Calculated minimum optical phonon frequency, mean nearest-neighbour distance and maximum zone-centre phonon frequency without LO shift of crystals of four elements

Listed below are the minimum optical phonon frequency, mean nearest-neighbour distance and maximum zone-centre phonon frequency without LO shift of 12 crystals of four elements, as calculated with SevenNet-l3i5 using SevenNet.

| crystal | min. optical phonon at Γ (cm⁻¹) | mean nearest-neighbour distance (Å) | max. phonon at Γ, no LO shift (cm⁻¹) |
|---|---|---|---|
| AlGaIn2O6 (R3) | 135.0 | 1.98 | 638 |
| KZr2AlO6 (Amm2) | 75.6 | 1.98 | 839 |
| TiAl3Ni3W (R3m) | 74.1 | 2.48 | 329 |
| NiCu2PdSn4 (P-3m1) | 56.0 | 2.61 | 229 |
| SrLi4CS (P-6m2) | 35.7 | 2.30 | 532 |
| AlTlSiO4 (P6_3) | 32.8 | 1.86 | 1033 |
| Sr2HfPbO6 (P4/mmm) | −77.2 | 2.26 | 717 |
| ZrSn2Pb3O9 (P4/mmm) | −113.9 | 2.24 | 706 |
| SrTi2PbO6 (Fm-3m) | −158.4 | 2.14 | 790 |
| Sr2YNbO6 (P4/mmm) | −289.4 | 2.21 | 789 |
| Sc3Ti2N3O4 (Immm) | −303.0 | 1.97 | 832 |
| LuAl2GaO6 (P4/mmm) | −348.6 | 1.98 | 881 |

Where the mean nearest-neighbour distance is larger, the maximum zone-centre phonon frequency without LO shift is mostly lower. One deviation from the trend is found when Sr2YNbO6 is compared with AlGaIn2O6: with a larger mean nearest-neighbour distance (2.21 Å against 1.98 Å), Sr2YNbO6 nevertheless has a maximum zone-centre phonon frequency without LO shift that is higher (789 cm⁻¹ against 638 cm⁻¹). The tendency is also not followed by LuAl2GaO6 and Sc3Ti2N3O4. A larger mean nearest-neighbour distance is computed for LuAl2GaO6 (1.98 Å) than for Sc3Ti2N3O4 (1.97 Å), whereas the maximum zone-centre phonon frequency without LO shift of LuAl2GaO6, 881 cm⁻¹, is higher than that of Sc3Ti2N3O4, 832 cm⁻¹. By convention, imaginary phonon frequencies are reported as negative values in the table. Any such value indicates that the structure is unstable in the form considered.